Volume per atom and maximum zone-centre phonon frequency without LO shift across crystals of two elements

For 12 crystals of two elements the table gives volume per atom and maximum zone-centre phonon frequency without LO shift, each value calculated at the PBE level with VASP.

| crystal | structure | volume per atom (Å³) | max. phonon at Γ, no LO shift (cm⁻¹) |
|---|---|---|---|
| WO3 | P4/nmm | 14.3 | 1010.8 |
| ZrC | P6_3mc | 15.3 | 585.9 |
| PbO2 | rutile | 14.8 | 581.2 |
| Si5Ge | P31m | 20.9 | 487.4 |
| TiAl2 | Cmmm | 15.9 | 347.9 |
| AlMo3 | P4/mmm | 15.6 | 338.6 |
| LiMg | WC type | 21.3 | 306.3 |
| LiCl | zinc blende | 20.9 | 304.6 |
| Ge5Sn3 | P3m1 | 28.4 | 256.3 |
| GePb | P-3m1 | 30.7 | 254.5 |
| HfSb | CsCl type | 22.3 | 126.4 |
| CdHg2 | P6/mmm | 26.2 | 65.6 |

If you sort by maximum zone-centre phonon frequency without LO shift, the volumes per atom tend to drop as you go, so a higher maximum zone-centre phonon frequency without LO shift mostly goes with a smaller volume per atom. An exception is Si5Ge: its maximum zone-centre phonon frequency without LO shift is higher than that of AlMo3 (487.4 cm⁻¹ against 338.6 cm⁻¹), yet its volume per atom is larger (20.9 Å³ against 15.6 Å³). Averaged over the 3 crystals that contain germanium, the volume per atom is 26.7 Å³. For the remaining ones it is 18.5 Å³.